## Young's modulus, Debye temperature and density for crystals that contain mercury

Below are Young's modulus, Debye temperature and density of 7 crystals that contain mercury. All values were calculated with r2SCAN+rVV10 in VASP.

| crystal | structure | Young's modulus (GPa) | elastic Debye temperature (K) | density (g/cm³) |
|---|---|---|---|---|
| HgTe | wurtzite | 34.4 | 130 | 7.784 |
| HgTe | zinc blende | 36.3 | 134 | 7.792 |
| HgS | zinc blende | 37.2 | 152 | 7.485 |
| CdHgSeS | Pmm2 | 38.0 | 162 | 6.490 |
| HgPbTe2 | P4/mmm | 46.5 | 149 | 8.838 |
| HgF2 | fluorite | 59.0 | 209 | 9.316 |
| HgPd3 | Cu3Au type | 102.3 | 220 | 13.472 |

The highest density belongs to HgPd3 (13.472 g/cm³), the lowest to CdHgSeS (6.490 g/cm³). Where the density is higher, the Young's modulus is usually higher too. HgTe (wurtzite) does not fit this trend. Its density is higher than that of CdHgSeS (7.784 g/cm³ against 6.490 g/cm³), yet its Young's modulus is lower (34.4 GPa against 38.0 GPa).